We run FLEUR MaX-R8.1 with PBEsol on 6 crystals that contain palladium and report their calculated densities of states at the Fermi level in the table. We take the crystal structures as relaxed with PBE and do not relax them again. The mean atomic mass does not come from the calculations but follows from the formula.

```
crystal,mean atomic mass (u),DOS at the Fermi level (states/eV per atom)
Ag2Pd (Immm),107.39,0.31
Li2InPd (F-43m),58.78,0.38
Au3Pd3Sn2 (Pm),143.45,0.42
PdF2 (rutile),48.14,0.77
ZnCoPdPt (Pmm2),106.45,0.95
FeCoPd2 (P4/mmm),81.90,0.95
```

Ag2Pd and ZnCoPdPt have nearly the same mean atomic mass (107.39 u and 106.45 u) but clearly different values of the density of states at the Fermi level (0.31 states/eV per atom and 0.95 states/eV per atom). The density of states at the Fermi level does not follow the mean atomic mass in any clear way here.